**Crystals of two elements: calculated density and volume per atom**

For 12 crystals of two elements, the density and volume per atom were calculated with r2SCAN+rVV10 using the unnamed plane-wave code, and the values are given below. Unlike the other columns, the mean atomic mass follows directly from the formula.

```
crystal    structure  mean atomic mass (u)  density (g/cm³)  volume per atom (Å³)
LiF2            Cmce                    15            2.686                 9.261
SiC             P3m1                    20            3.067                10.853
Al8Co         I4/mmm                    31            3.432                14.773
NiO         P4_2/mmc                    37            6.489                 9.557
Y2O3            Pbcn                    45            5.362                13.986
CdS      zinc blende                    72            4.792                25.031
P4Te3           R-3m                    72            5.352                22.459
Y3Ga8           Immm                    75            6.337                19.642
TaS2       CdI2 type                    82            6.949                19.521
ZrPt       CsCl type                   143           12.858                18.488
InBi          P4/nmm                   162            8.844                30.397
TlBi          P4/mmm                   207           11.157                30.761
```

A tendency is seen for the mean atomic mass to rise with the volume per atom: a larger volume per atom mostly goes with a higher mean atomic mass. One exception is given by CdS, whose volume per atom (25.031 Å³) is larger than that of ZrPt (18.488 Å³) while its mean atomic mass (72 u) is lower than that of ZrPt (143 u). The volume per atom ranges from 9.261 Å³ for LiF2 to 30.761 Å³ for TlBi.